Computed effective electron mass and volume per atom for crystals that contain bismuth

Below, 8 crystals that contain bismuth with their effective electron mass and volume per atom, each value calculated at the rev-vdW-DF2 level in Quantum ESPRESSO. Whether every crystal listed can be made is not something these calculations tell you. Some are known only as calculated structures.

| crystal | electron mass (mₑ) | volume per atom (Å³) |
|---|---|---|
| AuBiNF (P3m1) | 0.4 | 18.62 |
| GeBi2Sb2S7 (P-3m1) | 0.2 | 24.31 |
| GeBi3SbS7 (P3m1) | 0.2 | 24.80 |
| BiSBr (Pnma) | 0.4 | 27.56 |
| Pb2Bi2Se5 (P-3m1) | 0.1 | 29.08 |
| GeBi2Te2Se2 (R3m) | 0.1 | 29.73 |
| GeBi2Te4 (R-3m) | 0.1 | 32.42 |
| GeBi3SbTe7 (P3m1) | 0.1 | 32.93 |

- Crystals with a larger effective electron mass tend to have a smaller volume per atom, though not without exceptions.
- Compare BiSBr with GeBi2Sb2S7: effective electron mass 0.4 mₑ against 0.2 mₑ, so BiSBr has the larger effective electron mass. Its volume per atom, 27.56 Å³, is still larger than the 24.31 Å³ of GeBi2Sb2S7.
- Of all entries, GeBi3SbTe7 has the largest volume per atom, at 32.93 Å³. AuBiNF has the smallest, at 18.62 Å³.